### Results for crystals of space group Pm-3m: net spin moments per atom

This table gives the net spin moments per atom of 15 crystals of space group Pm-3m as calculated with WC in FLEUR. The geometries come from a prior relaxation with PBEsol, a method other than the one used for the properties. Unlike the other columns, the mean atomic mass needs no calculation. It is fixed by the chemical formula.

| crystal | mean atomic mass (u) | net moment per atom (μB) |
|---|---|---|
| Cd3CoO4 | 58 | 0.38 |
| V3InN4 | 40 | 0.44 |
| TiCo3N | 48 | 0.46 |
| NdRh3B | 93 | 0.50 |
| Co3InN | 61 | 0.52 |
| Mn3GaN | 50 | 0.55 |
| Mn3SnC | 59 | 0.59 |
| CdCo3N | 61 | 0.60 |
| GaFe3B | 50 | 0.81 |
| VCo3N | 48 | 0.89 |
| EuB6 | 31 | 0.97 |
| CdCo3O4 | 44 | 1.10 |
| Pr3InO | 111 | 1.45 |
| Fe4N | 47 | 1.78 |
| MnFe3N | 47 | 1.83 |

- The largest net spin moment per atom in this set belongs to MnFe3N (1.83 μB) and the smallest to Cd3CoO4 (0.38 μB).
- Sorting by mean atomic mass does not put the net spin moment per atom values into any recognisable order.
- Splitting the table into the 3 crystals that contain iron and the rest gives mean net spin moment per atom values of 1.47 μB and 0.70 μB.